Change in volume per atom, maximum gap near the Fermi level and distance to the site's neighbours of tin-doped crystals that contain phosphorus

For 9 tin-doped crystals that contain phosphorus, the change in volume per atom, maximum gap near the Fermi level and distance to the site's neighbours were calculated with r2SCAN+D3(BJ)-ATM in the unnamed plane-wave code and are given in the table.

| crystal | crystal structure | defect | change in volume (%) | max. gap near the Fermi level (eV) | mean distance to neighbours (Å) |
|---|---|---|---|---|---|
| Zn2PN3 | Cmc2_1 | Sn-doped, cell of 36 atoms | 4.0 | 2.627 | 2.0067 |
| CuPN2 | I-42d | Sn-doped, cell of 40 atoms | 3.7 | 1.874 | 2.0008 |
| Na3InP2O8 | C2/m | Sn-doped, cell of 56 atoms | 3.2 | 2.712 | 1.9287 |
| AlGaInP3 | C222_1 | Sn-doped, cell of 24 atoms | 2.2 | 1.449 | 2.5641 |
| Al5In2As4P3 | R3m | Sn-doped, cell of 42 atoms | 1.8 | 1.202 | 2.6302 |
| RuP3 | P-1 | Sn-doped, cell of 48 atoms | 1.7 | 0.977 | 2.4427 |
| Zn2Si2As3P | C2 | Sn-doped, cell of 48 atoms | 1.5 | 1.418 | 2.5467 |
| Ga6AsP5 | Cm | Sn-doped, cell of 36 atoms | 1.2 | 0.779 | 2.5636 |
| Al5Ga3AsP7 | R3m | Sn-doped, cell of 48 atoms | 1.1 | 1.550 | 2.5334 |

The largest maximum gap near the Fermi level in the table belongs to Sn-doped Na3InP2O8, at 2.712 eV, and the smallest to Sn-doped Ga6AsP5, at 0.779 eV. In general, the distance to the site's neighbours is smaller where the maximum gap near the Fermi level is larger.

An exception appears when Sn-doped AlGaInP3 is compared with Sn-doped RuP3. With a maximum gap near the Fermi level of 1.449 eV against 0.977 eV, Sn-doped AlGaInP3 has the larger maximum gap near the Fermi level, while its distance to the site's neighbours (2.5641 Å) is larger than that of Sn-doped RuP3 (2.4427 Å). The mean maximum gap near the Fermi level is 1.237 eV for the 4 crystals that contain arsenic and 1.928 eV for the others.